### Films with (001) faces and their density of states near the Fermi level and work function

Calculations with RPBE, run in Quantum ESPRESSO, provide the density of states near the Fermi level and work function of the 6 films with (001) faces listed below. The underlying structures are those obtained from an earlier relaxation with PBEsol.

```
crystal,crystal structure,film,DOS within 0.2 eV of the Fermi level (states/eV per atom),work function (eV)
NiSi(001),Pnma,5.5 Å,0.58,4.159
PtSi(001),Pnma,8.9 Å,0.43,4.714
Pt(001),fcc,17.6 Å,1.84,5.504
Ta2C(001),Pbcn,10.7 Å,0.50,3.445
TiN(001),rock salt,16.8 Å,0.42,2.700
Ti3CN2(001),I4/mmm,19.1 Å,0.35,2.747
```

A higher density of states near the Fermi level is usually accompanied by a larger work function in this table. Not every pair follows the trend. NiSi(001), whose density of states near the Fermi level is higher than that of PtSi(001) (0.58 states/eV per atom versus 0.43 states/eV per atom), has a work function of 4.159 eV, which is smaller than the 4.714 eV found for PtSi(001). Of all the entries, Pt(001) shows the highest density of states near the Fermi level (1.84 states/eV per atom) and Ti3CN2(001) the lowest (0.35 states/eV per atom).